### Results for crystals of two elements: formation energy and mean nearest-neighbour distance

The table lists the formation energy and mean nearest-neighbour distance of 20 crystals of two elements. All values were calculated with PET-OMAD-S+D3(BJ) in UPET 0.3.1.

```
crystal,formation energy (eV/atom),mean nearest-neighbour distance (Å)
NaBr (rock salt),-1.797,2.9051
CdSb (Pbca),0.040,2.7548
MgSe (NiAs type),-1.292,2.6909
AlSb (zinc blende),-0.030,2.6359
LiBr (zinc blende),-1.738,2.4684
LiBr (wurtzite),-1.740,2.4675
GaAs (zinc blende),-0.267,2.4266
GaAs (Pa-3),-0.174,2.4177
MgS (P4_2/mnm),-1.466,2.4034
SnCl4 (P2/c),-1.041,2.3944
SiS2 (CdI2 type),-0.816,2.2853
BeS (NiAs type),-0.780,2.2695
CuCl (zinc blende),-0.377,2.2639
SiS2 (I-42d),-0.774,2.1322
ScN (P6_3/mmc),-2.047,2.1141
BeS (zinc blende),-1.186,2.0759
BeS (wurtzite),-1.178,2.0756
SiC (P3m1),-0.312,1.8747
SiC (P6_3mc),-0.313,1.8745
Ge3N4 (P6_3/m),-0.268,1.8282
```

Here the mean nearest-neighbour distance does not follow the formation energy in any clear pattern. The formation energy is almost equal for GaAs (zinc blende) (−0.267 eV/atom) and Ge3N4 (−0.268 eV/atom). The mean nearest-neighbour distance is not: 2.4266 Å for GaAs (zinc blende), 1.8282 Å for Ge3N4.